For 18 crystals that contain manganese, the density and volume per atom were calculated with MACE-MPA-0 using MACE. The results are given in the table below. The mean atomic mass in the table was obtained from the chemical formula and was not a result of the calculations.

| crystal | structure | density (g/cm³) | mean atomic mass (u) | volume per atom (Å³) |
|---|---|---|---|---|
| MnReSb8 | P1 | 7.55 | 121.52 | 26.71 |
| MnFe3Ni5Pt3 | Pmmm | 11.93 | 91.76 | 12.77 |
| Mn2Fe2CoNiPt2 | C2/m | 11.60 | 91.17 | 13.05 |
| MnPd | R-3m | 8.69 | 80.68 | 15.41 |
| LaMn2Ni3 | P6/mmm | 7.57 | 70.81 | 15.54 |
| CaMn2Se4 | spinel | 4.39 | 66.55 | 25.16 |
| MnCoGe2 | P6/mmm | 7.48 | 64.78 | 14.38 |
| MnGaCo2 | Heusler | 8.50 | 60.63 | 11.84 |
| Mn3Co4WP4 | Pm | 8.58 | 59.02 | 11.42 |
| MnCo4Ni3 | P-4m2 | 8.66 | 58.34 | 11.19 |
| Mn2FeCo | Pmm2 | 8.81 | 56.16 | 10.58 |
| MnFe3 | P4/mmm | 8.10 | 55.62 | 11.40 |
| CsLuMn2O6 | P-6m2 | 6.69 | 51.38 | 12.76 |
| Mn4N | Pm-3m | 7.45 | 46.75 | 10.43 |
| HfMnFe4O8 | F-43m | 5.73 | 41.77 | 12.10 |
| MnNiB2P2 | Pm | 5.18 | 32.87 | 10.53 |
| Mn2AlB2 | Cmmm | 5.82 | 31.70 | 9.04 |
| LiMnF3 | R-3c | 3.11 | 23.77 | 12.68 |

Of the crystals in the table, MnReSb8 had the largest volume per atom (26.71 Å³) and Mn2AlB2 the smallest volume per atom (9.04 Å³). On the whole, the mean atomic mass and the volume per atom rose together: crystals whose mean atomic mass was higher mostly also had a larger volume per atom. For Mn2FeCo and LiMnF3, the relation was reversed: Mn2FeCo had the higher mean atomic mass (56.16 u, compared with 23.77 u), yet its volume per atom (10.58 Å³) was smaller than that of LiMnF3 (12.68 Å³). Whether all of these crystals can actually be made was not addressed by the calculations, and some of them exist only on paper.